# Table of refractive index at 589 nm and volume per atom for crystals of space group C2

Below are 6 crystals of space group C2 with their refractive index at 589 nm and volume per atom, all computed with PBEsol using VASP.

| crystal | refractive index at 589 nm | volume per atom (Å³) |
|---|---|---|
| Zr2Zn2Cu3AgSe8 | 4.21 | 22.90 |
| Sc2In2As3F3 | 3.68 | 21.51 |
| Sc2In2P3F3 | 3.51 | 19.95 |
| CuAsN2 | 2.97 | 11.49 |
| Sc2In2N3F3 | 2.83 | 13.47 |
| Cu3Au2Sn | 1.95 | 15.03 |

The highest refractive index at 589 nm belongs to Zr2Zn2Cu3AgSe8, at 4.21, and the lowest refractive index at 589 nm to Cu3Au2Sn, at 1.95. Sorting by refractive index at 589 nm roughly sorts by volume per atom as well, with larger volumes per atom mostly among crystals of higher refractive index at 589 nm. Not every pair fits. Although the refractive index at 589 nm of CuAsN2 is higher than that of Cu3Au2Sn (2.97, 1.95), its volume per atom, 11.49 Å³, is smaller than the 15.03 Å³ of Cu3Au2Sn. The series Sc2In2N3F3 2.83, Sc2In2P3F3 3.51, Sc2In2As3F3 3.68 shows the refractive index at 589 nm increasing steadily as the changing element moves down its group.